## Calculated minimum direct gap and elastic constant C33 of crystals of space group P3m1

The following table collects minimum direct gap and elastic constant C33 for 8 crystals of space group P3m1. These are calculated values, obtained with PBEsol using the unnamed plane-wave code.

```
crystal     minimum direct gap (eV)  C33 (GPa)
Zn6TeSeS4                     0.166      131.3
AlB5N6                        4.469      919.3
AlB2Sb2As                     1.205      206.7
CaMgZnO3                      1.875      203.1
AlGa2Sb2As                    0.182      114.9
Zn5CdTe5Se                    0.419       99.2
Ga3InN4                       0.683      348.4
Al6AsP5                       2.125      162.1
```

Among the crystals in the table, AlB5N6 has the largest minimum direct gap (4.469 eV), and Zn6TeSeS4 has the smallest minimum direct gap (0.166 eV). If we compare the elastic constant C33 with the minimum direct gap, we see a general tendency for a higher elastic constant C33 to come with a larger minimum direct gap. The tendency is not without exceptions. Compare Ga3InN4 with Al6AsP5: the elastic constant C33 of Ga3InN4, 348.4 GPa, is higher than the 162.1 GPa of Al6AsP5, and yet the minimum direct gap of Ga3InN4, 0.683 eV, is smaller than that of Al6AsP5, 2.125 eV.